Here are 11 crystals that contain tantalum. For each one the table gives the Young's modulus, bulk modulus and density. These are calculated values, from PBE runs in the unnamed plane-wave code.

```
crystal     structure  Young's modulus (GPa)  bulk modulus (GPa)  density (g/cm³)
Rb2TaCl6        Fm-3m                  13.02               10.04             3.42
Ca2TaAlO6      P4/mmm                 256.14              175.77             5.38
TaWSi2Ge2        C2/m                 342.78              178.15            10.41
TaNb2P3         P-6m2                 295.09              190.20             7.95
Ti2TaNbRu4       Pmmm                 213.10              228.21            10.52
ZrTaN2          P-3m1                 438.64              265.51            10.65
Ta6C2N           P312                 364.23              274.54            15.06
TaW3             R-3m                 322.35              276.39            18.39
TaNb2C3         P-6m2                 296.27              276.93             9.59
TaV2B6           R-3m                 529.95              286.90             7.65
Ta3WMoC5         Imm2                 492.51              332.98            13.44
```

Crystals with a higher bulk modulus tend to have a higher Young's modulus as well. The rule is not strict. TaNb2C3 and ZrTaN2 break the pattern. With 276.93 GPa against 265.51 GPa, TaNb2C3 has the higher bulk modulus. Its Young's modulus of 296.27 GPa is lower than the 438.64 GPa of ZrTaN2. The highest Young's modulus belongs to TaV2B6, with 529.95 GPa. The lowest Young's modulus belongs to Rb2TaCl6, with 13.02 GPa.

Calculations like these do not tell us whether every crystal here can be made. Some exist only on paper.